**Band gap and maximum atomic spin moment of crystals that contain oxygen**

We calculated the band gap and maximum atomic spin moment of 17 crystals that contain oxygen with PBE+U, using VASP 6.6.1. The results are listed below. The geometries used here come from earlier relaxations with PBEsol. Mean atomic masses need no calculation of the kind above. They are read off the chemical formula.

| crystal | band gap (eV) | max. spin moment of an atom (μB) | mean atomic mass (u) |
|---|---|---|---|
| CaCoO2 (P4/mmm) | 0.00 | 2.3 | 32.75 |
| CuPb2H4BrClO4 (P4mm) | 1.58 | 0.7 | 50.87 |
| CoO (R-3m) | 0.00 | 2.6 | 37.47 |
| SrCaTiMnO6 (Pmmm) | 0.00 | 2.9 | 32.65 |
| Ti2VWO8 (Cm) | 0.00 | 1.8 | 38.21 |
| TiZn2Ni2SiO8 (Imm2) | 3.27 | 1.8 | 32.29 |
| NiSiBi2O6 (R3) | 2.82 | 1.8 | 60.07 |
| VO2 (rutile) | 0.00 | 1.2 | 27.65 |
| NiO (R-3m) | 3.32 | 1.7 | 37.35 |
| PrBi2ClO4 (P4/mmm) | 0.49 | 1.9 | 82.29 |
| CuPb2H4Br2O4 (P4mm) | 1.64 | 0.7 | 54.29 |
| TiNbV2O8 (Pmmm) | 0.00 | 1.5 | 30.89 |
| Zr3VO8 (Pm-3m) | 0.00 | 1.3 | 37.72 |
| Ca2TiMn2O8 (C2/m) | 1.71 | 3.1 | 28.15 |
| TiNi4SiO8 (F-43m) | 3.36 | 1.8 | 31.34 |
| TiZnNi3SiO8 (R3m) | 3.44 | 1.8 | 31.81 |
| LaYCo2O6 (P-3m1) | 0.00 | 3.0 | 44.17 |

Knowing the maximum atomic spin moment of a crystal in this table tells little about its band gap. For the 3 entries that contain calcium, the mean maximum atomic spin moment comes to 2.8 μB. The other entries average 1.7 μB.